## Calculated surface energy and mean nearest-neighbour distance of films that contain selenium

The table below lists the surface energy and mean nearest-neighbour distance of 9 films that contain selenium. All values were calculated with SevenNet-l3i5 in SevenNet 0.13.0.

```
crystal            crystal structure    film  surface energy (J/m²)  mean nearest-neighbour distance (Å)
Mg3SeO2(11-20)                 P-3m1   8.3 Å                  0.401                                 2.17
CrCuSe2(11-20)                   R3m   3.7 Å                  0.387                                 2.39
MgCd3Se3S(11-20)                 R3m   6.4 Å                  0.365                                 2.56
MgBeSe2(11-20)                  P3m1   7.8 Å                  0.269                                 2.29
ZnCdTeSe(11-20)                  R3m   8.8 Å                  0.239                                 2.55
Cd5Te2SeS2(11-20)                R3m   8.7 Å                  0.190                                 2.63
Cd3Te2Se(010)                   Imm2  13.5 Å                  0.184                                 2.73
PbSe(001)                  rock salt   6.2 Å                  0.110                                 2.83
PdSe2(010)                      Pa-3   9.4 Å                  0.045                                 2.48
```

The surface energy is highest for Mg3SeO2(11-20) (0.401 J/m²) and lowest for PdSe2(010) (0.045 J/m²). Looking down the table, one sees that the mean nearest-neighbour distance mostly runs opposite to the surface energy: crystals with a higher surface energy usually have a smaller mean nearest-neighbour distance. Cd5Te2SeS2(11-20) is an exception to this trend: its surface energy is higher than that of PdSe2(010) (0.190 J/m² against 0.045 J/m²), yet its mean nearest-neighbour distance is larger (2.63 Å against 2.48 Å). The 3 crystals that contain magnesium have a mean surface energy of 0.345 J/m², compared with 0.193 J/m² for the remaining crystals.